The table below lists the minimum direct gap, electron affinity and ionisation energy of 17 films that contain gallium. All values were calculated with HSE06@PBE using GPAW. These calculations start from structures that had been relaxed with r2SCAN, not with the method used for the values themselves.

| crystal | crystal structure | film | minimum direct gap (eV) | electron affinity (eV) | ionisation energy (eV) |
|---|---|---|---|---|---|
| AlGaO3(010) | Cc | 11.2 Å | 4.9 | 3.568 | 8.46 |
| AlGaS3(010) | Cc | 12.8 Å | 3.2 | 3.951 | 7.17 |
| GaInS3(11-20) | R3c | 6.4 Å | 2.1 | 4.766 | 6.90 |
| GaAlN2(010) | Cm | 7.9 Å | 3.5 | 3.101 | 6.57 |
| Al2GaAs3(11-20) | P3m1 | 4.0 Å | 2.7 | 3.384 | 5.93 |
| AlGa2P3(100) | C2 | 11.6 Å | 1.9 | 3.982 | 5.89 |
| GaTlTe2(100) | I4/mcm | 8.4 Å | 1.4 | 4.481 | 5.81 |
| AlGaAsP(010) | Cm | 5.9 Å | 1.1 | 4.710 | 5.79 |
| Ga2InAs2P(100) | Imm2 | 4.1 Å | 2.5 | 3.334 | 5.71 |
| AlGa3As2P2(010) | Cm | 9.8 Å | 1.9 | 4.082 | 5.63 |
| Ga2InAsP2(010) | Cm | 8.0 Å | 2.0 | 3.700 | 5.60 |
| Ga2AsP(11-20) | R3m | 5.9 Å | 1.2 | 4.632 | 5.59 |
| Al2GaSb2As(100) | Imm2 | 4.3 Å | 2.3 | 3.407 | 5.58 |
| Ga5As3P2(100) | Imm2 | 7.9 Å | 1.8 | 3.752 | 5.51 |
| AlGa2As3(010) | Cmc2_1 | 6.9 Å | 2.1 | 3.425 | 5.50 |
| Ga5As4P(100) | Imm2 | 7.9 Å | 1.7 | 3.711 | 5.41 |
| GaAs(110) | zinc blende | 10.2 Å | 1.7 | 3.915 | 5.28 |

Crystals with a larger electron affinity tend to have a smaller minimum direct gap. The tendency is not without exceptions. Compare GaInS3(11-20) with Ga5As4P(100): the electron affinity of GaInS3(11-20), 4.766 eV, is larger than the 3.711 eV of Ga5As4P(100), and yet the minimum direct gap of GaInS3(11-20), 2.1 eV, is larger than that of Ga5As4P(100), 1.7 eV. The minimum direct gap ranges from 1.1 eV for AlGaAsP(010) to 4.9 eV for AlGaO3(010).